For 8 iron-doped crystals, the substitution energy and change in volume per atom were calculated with PBEsol using the unnamed plane-wave code, and the results are collected below.

```
crystal     crystal structure                      defect  substitution energy (eV)  change in volume (%)
InPd                CsCl type  Fe-doped, cell of 32 atoms                     1.443                -1.344
NiMoO4                   P2/c  Fe-doped, cell of 24 atoms                    -0.873                 0.915
CoSi2                fluorite  Fe-doped, cell of 48 atoms                     1.207                -0.046
W                         bcc  Fe-doped, cell of 32 atoms                     0.775                -0.717
CoRh                  WC type  Fe-doped, cell of 36 atoms                    -0.064                 0.196
K6MnO4                 P6_3mc  Fe-doped, cell of 44 atoms                     0.417                 1.196
GaCuSe2                 I-42d  Fe-doped, cell of 32 atoms                     1.411                -0.680
CoNiPt2Si4                 Pm  Fe-doped, cell of 32 atoms                    -0.024                -0.234
```

- Of all the crystals listed, Fe-doped K6MnO4 comes out with the largest change in volume per atom (1.196 %), while Fe-doped InPd has the smallest (-1.344 %).
- As a rule, the change in volume per atom goes down as the substitution energy goes up, though not in every case.
- Fe-doped K6MnO4 and Fe-doped CoRh go against this: Fe-doped K6MnO4 has a substitution energy of 0.417 eV and Fe-doped CoRh one of -0.064 eV, but the change in volume per atom is 1.196 % for Fe-doped K6MnO4 and 0.196 % for Fe-doped CoRh, so that of Fe-doped K6MnO4 is larger.

The defect energies are for neutral defects and for atoms exchanged with the pure elements.